**Crystals of space group R3m that contain phosphorus: formation energy, mean nearest-neighbour distance and density**

The following table covers 11 crystals of space group R3m that contain phosphorus. The formation energy, mean nearest-neighbour distance and density given there were calculated in VASP with PBE. The mean atomic mass follows from the formula alone and was not calculated.

\begin{tabular}{lrrrr}
\hline
crystal & mean atomic mass (u) & formation energy (eV/atom) & mean nearest-neighbour distance (Å) & density (g/cm³) \\
\hline
GaSbAsP & 74.34 & -0.01 & 2.5177 & 4.2 \\
GaBP2 & 35.62 & -0.15 & 2.0835 & 3.7 \\
Ga4SbAsP2 & 67.19 & -0.28 & 2.4381 & 4.7 \\
Al3In2Sb4P & 82.86 & -0.15 & 2.6425 & 4.5 \\
In5Sb3P2 & 100.13 & -0.11 & 2.7099 & 5.1 \\
GePbBiP & 129.95 & 0.33 & 2.7260 & 6.8 \\
Ga2In5As3P4 & 75.87 & -0.23 & 2.5460 & 4.8 \\
Ga3Sb2As4P & 78.34 & -0.04 & 2.5268 & 4.7 \\
AlB6P7 & 22.05 & -0.32 & 1.9931 & 2.9 \\
AlAsPN & 36.72 & 0.04 & 2.0945 & 3.6 \\
Al2BiP & 73.48 & -0.15 & 2.4896 & 4.6 \\
\hline
\end{tabular}

Crystals with a higher density tend, on the whole, to have a larger mean nearest-neighbour distance as well. An exception can be seen in Ga4SbAsP2, whose density (4.7 g/cm³) is higher than that of Al3In2Sb4P (4.5 g/cm³), while its mean nearest-neighbour distance (2.4381 Å) is smaller than that of Al3In2Sb4P (2.6425 Å). The highest density belongs to GePbBiP (6.8 g/cm³), and the lowest density to AlB6P7 (2.9 g/cm³). Averaged over the 4 crystals that contain aluminium, the density is 3.9 g/cm³. For the remaining crystals it is 4.9 g/cm³.